The table lists the lattice parameter a and shear modulus of 9 crystals of space group Pm that contain chlorine, calculated with PET-MAD-S 1.6 in UPET. The column of mean atomic mass is determined by the formula, not by the calculations.

```
crystal        a (Å)  shear modulus (GPa)  mean atomic mass (u)
CsSrBr2Cl      5.992                 8.47                 83.16
Cd4AsPCl2      6.862                 8.62                 78.30
Y2Br3Cl3       7.789                11.48                 65.48
Ba4ClF7        6.912                 9.79                 59.81
CsRbGe2Cl6     5.920                 4.46                 57.63
Sc2Br3Cl3      8.884                 9.34                 54.50
Na8Tl2Br2ClF7  6.156                15.33                 46.05
Ca4Cl5F3       6.896                13.12                 32.88
Ca4BrClF6      6.699                22.87                 32.47
```

The shear modulus spans from 4.46 GPa for CsRbGe2Cl6 to 22.87 GPa for Ca4BrClF6. Crystals with a higher shear modulus tend to have a lower mean atomic mass. Cd4AsPCl2 departs from this trend. Its shear modulus is higher than that of CsRbGe2Cl6 (8.62 GPa against 4.46 GPa), yet its mean atomic mass is higher (78.30 u against 57.63 u). Averaged over the 4 crystals that contain fluorine, the shear modulus is 15.28 GPa, against 8.47 GPa for the other crystals.